**Elastic constant C13, longitudinal speed of sound and transverse speed of sound of crystals that contain lead**

Listed here are 14 crystals that contain lead together with their elastic constant C13, longitudinal speed of sound and transverse speed of sound, each obtained from a PET-OMAD-S calculation in UPET 0.3.1.

| crystal | structure | C13 (GPa) | longitudinal speed of sound (km/s) | transverse speed of sound (km/s) |
|---|---|---|---|---|
| Ru4Si3Pb | R3 | 122.2 | 5.294 | 2.75 |
| Zr2AlRh4Pb | R-3m | 115.5 | 4.291 | 1.62 |
| SiGe2Pb | I-42d | 42.8 | 3.853 | 2.10 |
| Sn2PbSe2S | P3m1 | 45.3 | 3.539 | 1.86 |
| CdPb3S4 | R-3m | 48.0 | 3.497 | 1.78 |
| Sn4PbSe5 | I4/mmm | 10.2 | 3.442 | 1.81 |
| GePb5C4 | P3m1 | 51.4 | 3.359 | 1.63 |
| Cd2SnPb2Se5 | R3m | 45.5 | 3.347 | 1.72 |
| Cd2Pb3Te2S3 | R3m | 44.3 | 3.286 | 1.62 |
| SnPbTeS | R3m | 38.1 | 3.277 | 1.78 |
| Li2AlPb | P4/mmm | 29.2 | 3.270 | 1.81 |
| Cu2HgPbTe4 | I-42m | 41.1 | 3.010 | 1.37 |
| Ge4PbTe2Se3 | R3m | 28.2 | 2.862 | 1.32 |
| CdPb3Te4 | R-3m | 34.9 | 2.809 | 1.41 |

Crystals with a higher longitudinal speed of sound tend to have a higher elastic constant C13 as well, though the trend is not strict. Compare Sn4PbSe5 with Cu2HgPbTe4. The former has the higher longitudinal speed of sound, 3.442 km/s against 3.010 km/s, but its elastic constant C13 is lower, 10.2 GPa against 41.1 GPa. Another departure from the trend appears with SiGe2Pb and GePb5C4. Although the longitudinal speed of sound of SiGe2Pb is higher (3.853 km/s compared with 3.359 km/s for GePb5C4), its elastic constant C13 (42.8 GPa) is lower than that of GePb5C4 (51.4 GPa). No crystal here exceeds Ru4Si3Pb in elastic constant C13, and none falls below Sn4PbSe5, whose value of 10.2 GPa compares with 122.2 GPa for Ru4Si3Pb.